**Effective hole mass and formation energy, calculated for crystals of space group P4/mmm**

We calculated effective hole mass and formation energy for 17 crystals of space group P4/mmm with SCAN, running VASP 6.6.1. The values follow.

```
crystal    hole mass (mₑ)  formation energy (eV/atom)
Ba2ZrTiO6            1.35                       −3.59
SrZrAl2O6            0.81                       −3.33
CaZrAl2O6            0.79                       −3.33
BaZrAl2O6            1.96                       −3.26
Ba2ZrSnO6            1.32                       −3.11
Ba2TiSnO6            1.16                       −3.00
SrTiAl2O6            0.66                       −2.98
CaTiAl2O6            0.63                       −2.98
BaTiAl2O6            1.88                       −2.91
MgTiAl2O6            0.70                       −2.70
Ba2TiPbO6            1.32                       −2.69
Ti2SnPbO6            0.42                       −2.51
YScN2                0.36                       −2.05
ScH2F                0.68                       −1.60
CsPbI2Br             0.15                       −1.36
CsSnI2Br             0.04                       −1.25
CsGeI2Br             0.05                       −1.14
```

At the ends of the effective hole mass range stand CsSnI2Br, with 0.04 mₑ, and BaZrAl2O6, with 1.96 mₑ. Crystals with a higher formation energy mostly have a smaller effective hole mass. An exception is BaTiAl2O6. Its formation energy, −2.91 eV/atom, is higher than that of CaZrAl2O6, −3.33 eV/atom, but its effective hole mass, 1.88 mₑ, is larger than the 0.79 mₑ of CaZrAl2O6. Ba2TiPbO6 and SrTiAl2O6 are also an exception: Ba2TiPbO6 has the higher formation energy (−2.69 eV/atom against −2.98 eV/atom), yet its effective hole mass is larger (1.32 mₑ against 0.66 mₑ). In the series MgTiAl2O6 0.70 mₑ, CaTiAl2O6 0.63 mₑ, SrTiAl2O6 0.66 mₑ, BaTiAl2O6 1.88 mₑ, one element moves down its group, and the effective hole mass does not change in one direction.